Calculated maximum atomic spin moment and band gap across crystals that contain caesium

For 11 crystals that contain caesium, we calculate the maximum atomic spin moment and band gap with r2SCAN, running the calculations in the unnamed plane-wave code, and collect the results in the table below. The atomic positions and cell shapes are relaxed beforehand with PBEsol. One column, the mean atomic mass, stands apart: the formula determines it, not the calculations.

| crystal | structure | max. spin moment of an atom (μB) | band gap (eV) | mean atomic mass (u) |
|---|---|---|---|---|
| CsErSe4 | P4/nbm | 2.893 | 0.00 | 102.7 |
| Cs4Fe2S5 | Cm | 3.345 | 0.16 | 73.1 |
| Cs4Cr2S5 | Cm | 2.575 | 0.77 | 72.4 |
| CsCuBrCl2 | Cmcm | 0.564 | 0.00 | 69.5 |
| Cs3CeF6 | Fm-3m | 0.925 | 0.87 | 65.3 |
| CsCrCl3 | C2/m | 3.405 | 0.79 | 58.3 |
| CsEuGa4H4 | P2/m | 6.550 | 0.00 | 56.8 |
| Cs3Mn2CrF12 | Amm2 | 3.274 | 0.00 | 43.8 |
| CsCrF4 | P-62m | 2.334 | 2.14 | 43.5 |
| Cs3VCr2F12 | Amm2 | 2.341 | 0.00 | 43.4 |
| Cs3V2CrF12 | Amm2 | 2.349 | 0.34 | 43.4 |

We find no obvious pattern linking the maximum atomic spin moment to the band gap across the table. Compare CsCrF4 and Cs3V2CrF12: almost equal in maximum atomic spin moment (2.334 μB and 2.349 μB), they part ways in band gap (2.14 eV and 0.34 eV).